We calculated mean nearest-neighbour distance and elastic constant C13 for 10 crystals that contain calcium with PET-OMAD-S. UPET was used for all runs. The results are listed below.

| crystal | structure | mean nearest-neighbour distance (Å) | C13 (GPa) |
|---|---|---|---|
| Ca2TiGeP4 | I-4 | 2.47 | 33 |
| CaSi2 | P6/mmm | 2.61 | 22 |
| Ca6As2Br3Cl3 | P-4m2 | 2.85 | 12 |
| CaSi2 | CdI2 type | 2.58 | 39 |
| CaMg2BiN | P4/mmm | 2.44 | 32 |
| CaMg2AsN | P4/mmm | 2.34 | 30 |
| CaCrO4 | I4_1/amd | 1.76 | 45 |
| CaSc2Sn2 | P4mm | 2.89 | 27 |
| Ca4Sb2O | I4/mmm | 2.66 | 26 |
| CaLiY6 | P-6m2 | 3.48 | 16 |

CaCrO4 has the highest elastic constant C13 in the table, at 45 GPa. Ca6As2Br3Cl3 has the lowest, at 12 GPa. A larger mean nearest-neighbour distance tends to go with a lower elastic constant C13. This is a tendency, not a strict rule.

Compare CaSi2 (CdI2 type) with CaMg2AsN. The mean nearest-neighbour distance is 2.58 Å for CaSi2 (CdI2 type) and 2.34 Å for CaMg2AsN. The elastic constant C13 is 39 GPa for CaSi2 (CdI2 type) and 30 GPa for CaMg2AsN, so CaSi2 (CdI2 type) has the higher elastic constant C13 despite its larger mean nearest-neighbour distance. With 2.61 Å and 2.58 Å, the mean nearest-neighbour distances of CaSi2 (P6/mmm) and CaSi2 (CdI2 type) nearly match. Their elastic constants C13, 22 GPa and 39 GPa, do not.